# Table of band gap, density, mean nearest-neighbour distance and density of states near the Fermi level for crystals that contain calcium

Band gap, density, mean nearest-neighbour distance and density of states near the Fermi level of 6 crystals that contain calcium, from optB88-vdW calculations in VASP 6.6.1.

```
crystal   structure  band gap (eV)  density (g/cm³)  mean nearest-neighbour distance (Å)  DOS within 0.2 eV of the Fermi level (states/eV per atom)
CaMg3         Fm-3m            0.0             1.83                                3.217                                                        0.6
Ca2N           R-3m            0.0             2.23                                2.418                                                        0.3
CaAl2Si2      P-3m1            0.0             2.36                                2.615                                                        0.1
Ca3GaO        Pm-3m            0.0             3.17                                2.577                                                        0.7
CaAl2Ga2      P-3m1            0.0             3.44                                2.713                                                        0.5
CaAl2Ge2      P-3m1            0.0             3.67                                2.646                                                        0.1
```

Of all entries, CaMg3 has the largest mean nearest-neighbour distance and Ca2N the smallest mean nearest-neighbour distance, with 3.217 Å and 2.418 Å. Here, knowing density of states near the Fermi level says little about mean nearest-neighbour distance.